Crystals of space group I4_1/amd that contain carbon: lattice parameter c and formation energy

Given below: lattice parameter c and formation energy of 8 crystals of space group I4_1/amd that contain carbon. All values were calculated with r2SCAN, using the unnamed code.

```
crystal	c (Å)	formation energy (eV/atom)
Sc2C	9.6967	-0.60
ZrHfC2	9.3530	-1.10
ZrTaC2	9.1653	-0.93
HfNbC2	9.1265	-0.93
ZrTiC2	9.0381	-0.97
HfTiC2	8.9720	-1.04
TiNbC2	8.8287	-0.91
TiTaC2	8.8117	-0.97
```

The formation energy does not follow the lattice parameter c in any clear way. Average lattice parameter c of the 4 crystals that contain titanium: 8.9126 Å. Of the others: 9.3354 Å.